Computed volumes per atom of crystals of the CsCl type

For 6 crystals of the CsCl type, I calculated the volumes per atom with PBEsol+SOC, using the unnamed code. The values are collected below. The mean atomic mass follows from the formula alone and was not calculated.

| crystal | volume per atom (Å³) | mean atomic mass (u) |
|---|---|---|
| TiRu | 14.2 | 74.47 |
| ScZn | 18.0 | 55.17 |
| LiPb | 21.6 | 107.07 |
| YCu | 20.1 | 76.23 |
| CsBr | 38.1 | 106.41 |
| AlRu | 13.2 | 64.03 |

Crystals with a higher mean atomic mass tend to have a larger volume per atom as well, although the trend is not strict. One departure from the trend: TiRu has a higher mean atomic mass than ScZn (74.47 u versus 55.17 u), while its volume per atom is smaller (14.2 Å³ versus 18.0 Å³). For LiPb the mean atomic mass is 107.07 u, and for CsBr it is 106.41 u, so the two are close. Their volumes per atom, however, are 21.6 Å³ and 38.1 Å³.